### Results for crystals that contain cobalt: maximum zone-centre phonon frequency without LO shift, Young's modulus, volume per atom and minimum optical phonon frequency

The following table gives calculated values for 15 crystals that contain cobalt: the maximum zone-centre phonon frequency without LO shift, Young's modulus, volume per atom and minimum optical phonon frequency, obtained with EAM in LAMMPS 22 Jul 2025.

| crystal | structure | max. phonon at Γ, no LO shift (cm⁻¹) | Young's modulus (GPa) | volume per atom (Å³) | min. optical phonon at Γ (cm⁻¹) |
|---|---|---|---|---|---|
| Fe2Co3Ni | Cm | 320.1 | 144.2 | 11.302 | 60 |
| Al5CoNi4 | P4/m | 380.1 | 203.9 | 11.430 | 131 |
| CoNiCu2 | Imm2 | 298.4 | 163.7 | 11.499 | 118 |
| Fe2CoPd2 | I4mm | 279.5 | 131.1 | 12.706 | 114 |
| Co3Pd4 | C2/m | 244.6 | 150.4 | 13.389 | 91 |
| Co3Ni4Cu | P2/m | 318.2 | 196.6 | 11.097 | 133 |
| FeCo2Ni4Pd | P-4m2 | 299.9 | 164.5 | 11.612 | 129 |
| CoAg | P2/m | 246.0 | 133.9 | 14.293 | 33 |
| FeCoNiPd | Pmm2 | 290.9 | 136.3 | 12.274 | 88 |
| FeCo7 | Cmm2 | 316.7 | 162.7 | 11.154 | 122 |
| Fe3Co2Ni2 | Cm | 298.3 | 135.2 | 11.390 | 144 |
| Al2CoNi | Cmcm | 393.5 | 228.4 | 11.492 | 144 |
| Fe3CoNiPt | Amm2 | 283.8 | 110.1 | 11.610 | 124 |
| CoCu | P4/nmm | 300.3 | 150.2 | 11.515 | 128 |
| CoNi2Pt3 | C2/m | 253.8 | 167.6 | 12.745 | 84 |

On the whole, the maximum zone-centre phonon frequency without LO shift and the volume per atom move in opposite directions: where the maximum zone-centre phonon frequency without LO shift is higher, the volume per atom is mostly smaller. Not every pair follows the tendency. Al2CoNi has the higher maximum zone-centre phonon frequency without LO shift (393.5 cm⁻¹, compared with 316.7 cm⁻¹ for FeCo7), yet its volume per atom is larger (11.492 Å³, compared with 11.154 Å³).

Likewise, the tendency does not hold for CoCu and Fe3Co2Ni2. CoCu has the higher maximum zone-centre phonon frequency without LO shift of the two (300.3 cm⁻¹, while Fe3Co2Ni2 has 298.3 cm⁻¹), and yet its volume per atom (11.515 Å³) is larger than that of Fe3Co2Ni2 (11.390 Å³). Of the crystals in the table, CoAg has the largest volume per atom (14.293 Å³) and Co3Ni4Cu has the smallest volume per atom (11.097 Å³). Among the crystals, 10 contain nickel. Their mean volume per atom is 11.645 Å³, while the other crystals have a mean of 12.611 Å³.